Calculated bulk modulus, volume per atom and shear modulus of 8 crystals of space group I4/mmm are collected in the table. All values were obtained with SevenNet-l3i5+D3(BJ) in SevenNet 0.13.0.

| crystal | bulk modulus (GPa) | volume per atom (Å³) | shear modulus (GPa) |
|---|---|---|---|
| Ba4ZrHf2PbO12 | 150.3 | 15.0 | 86.9 |
| Na2La2Si3O10 | 90.1 | 10.6 | 68.6 |
| Zr2N2O | 145.8 | 18.1 | 29.4 |
| Na4Li2CdBr8 | 22.4 | 25.4 | 11.7 |
| Cd3Br4F2 | 29.1 | 30.8 | 9.7 |
| HgBr | 19.7 | 30.7 | 8.3 |
| HgCl | 18.1 | 28.0 | 7.5 |
| HgF | 40.9 | 18.8 | 7.2 |

Cd3Br4F2 has the largest volume per atom in the table, and Na2La2Si3O10 has the smallest volume per atom. A larger volume per atom is, in most cases, accompanied by a lower bulk modulus.

Cd3Br4F2 departs from this trend. Its volume per atom is larger than that of HgCl (30.8 Å³ against 28.0 Å³), yet its bulk modulus is higher (29.1 GPa against 18.1 GPa). The mean volume per atom is 14.6 Å³ among the 3 crystals that contain oxygen and 26.7 Å³ among the rest.